Films that contain calcium and their calculated surface energy, band gap and ionisation energy

The following values of surface energy, band gap and ionisation energy were obtained from r2SCAN calculations in GPAW for 9 films that contain calcium.

```
crystal	crystal structure	film	surface energy (J/m²)	band gap (eV)	ionisation energy (eV)
CaZn2P2(11-20)	P-3m1	4.0 Å	0.8	1.986	4.7
CaI2(001)	Pnnm	4.5 Å	0.2	4.695	7.1
CaSe(110)	rock salt	12.5 Å	0.9	2.295	4.6
SrCaTi2O6(100)	I-42m	10.8 Å	1.1	2.986	6.5
Ca3SeS2(11-20)	P-6m2	6.0 Å	0.9	2.228	4.5
CaCd2C3N6(010)	C2/m	5.3 Å	0.6	2.719	5.4
Ca2TeSe(11-20)	R3m	9.5 Å	0.4	2.916	5.4
Ca2PbO4(010)	Pbam	4.9 Å	1.3	2.288	5.2
CaMoO4(001)	I4_1/a	11.3 Å	0.6	3.652	7.7
```

Among these crystals, the band gap of CaI2(001) is the largest, at 4.695 eV. That of CaZn2P2(11-20) is the smallest, at 1.986 eV. The band gap broadly follows the ionisation energy: where the ionisation energy is higher, the band gap is mostly larger too. One exception concerns CaZn2P2(11-20) and CaSe(110). The ionisation energy is higher for CaZn2P2(11-20) (4.7 eV) than for CaSe(110) (4.6 eV), while the band gap of CaZn2P2(11-20), at 1.986 eV, is smaller than that of CaSe(110), at 2.295 eV.